## Calculated bulk modulus, Young's modulus, formation energy and elastic constant C13 for crystals that contain tellurium

The table below lists 8 crystals that contain tellurium with their bulk modulus, Young's modulus, formation energy and elastic constant C13, all calculated with rev-vdW-DF2 in CP2K.

```
crystal                bulk modulus (GPa)  Young's modulus (GPa)  formation energy (eV/atom)  C13 (GPa)
Al2TeC (R3m)                         65.0                 101.13                      0.0096         22
TaWTe4 (P-6m2)                       39.1                  62.46                     -0.1168         11
Cd5Te4Se (I4/mmm)                    51.1                  58.61                     -0.3938         30
InTe (P6_3/mmc)                      21.4                  29.91                     -0.3977         10
Sn2Pb2TeSe2S (P4/mmm)                46.1                  66.68                     -0.5082         10
ScGeBiTe4 (R3m)                      36.3                  56.50                     -0.5590         22
Hf3TiTe8 (R-3m)                      29.0                  37.48                     -0.8229         12
SrAl2Te4 (I422)                      28.6                  43.36                     -0.9022         16
```

Crystals with a higher formation energy mostly have a higher bulk modulus as well, although this is a tendency rather than a strict rule. An exception appears with InTe and ScGeBiTe4. The bulk modulus of InTe is lower (21.4 GPa, against 36.3 GPa for ScGeBiTe4), even though InTe has the higher formation energy (-0.3977 eV/atom, against -0.5590 eV/atom). Cd5Te4Se and InTe have nearly the same formation energy (-0.3938 eV/atom and -0.3977 eV/atom), yet their values of bulk modulus differ clearly: 51.1 GPa against 21.4 GPa.